## Sulfur-doped crystals: maximum gap near the Fermi level and distance to the site's neighbours

Consider 15 sulfur-doped crystals. For each of them, maximum gap near the Fermi level and distance to the site's neighbours were calculated with PBE, using GPAW 26.7.0, and the results are collected in the table.

| crystal | crystal structure | defect | max. gap near the Fermi level (eV) | mean distance to neighbours (Å) |
|---|---|---|---|---|
| CsBr | I4/mmm | S-doped, −1.5% biaxial strain in the (001) plane, cell of 32 atoms | 3.36 | 3.6273 |
| KBr | R-3m | S-doped, −2.4% biaxial strain in the (111) plane, cell of 32 atoms | 3.52 | 3.2899 |
| HfIN | – | S-doped, sheet, cell of 24 atoms | 1.18 | 3.2794 |
| NaBiCl2F2 | P4mm | S-doped, cell of 24 atoms | 1.89 | 3.1177 |
| Zr2Fe2AsI | R3m | S-doped, cell of 24 atoms | 0.28 | 2.7596 |
| GaAgSe2 | I-42d | S-doped, cell of 32 atoms | 0.24 | 2.4582 |
| Al3AsP2 | Cm | S-doped, cell of 24 atoms | 1.36 | 2.4484 |
| ScAl2InN4 | R3m | S-doped, cell of 32 atoms | 1.36 | 2.3965 |
| Na2Ga2Se3 | C2/m | S-doped, cell of 28 atoms | 1.23 | 2.3848 |
| ScAl3N4 | Pm-3m | S-doped, cell of 32 atoms | 1.84 | 2.3299 |
| Si5GeN8 | Pm | S-doped, cell of 28 atoms | 1.62 | 2.3232 |
| Si3Ge3N8 | Imm2 | S-doped, cell of 28 atoms | 0.97 | 2.2623 |
| Si2GeN4 | R3m | S-doped, cell of 28 atoms | 0.87 | 2.2385 |
| Si3N4 | I-43d | S-doped, cell of 28 atoms | 2.94 | 2.1400 |
| H3ClO | – | S-doped, sheet, cell of 20 atoms | 5.66 | 1.4263 |

If the crystals are sorted by maximum gap near the Fermi level, the distance to the site's neighbours column does not follow in any clear way. The distance to the site's neighbours ranges from 1.4263 Å for S-doped H3ClO up to 3.6273 Å for S-doped CsBr.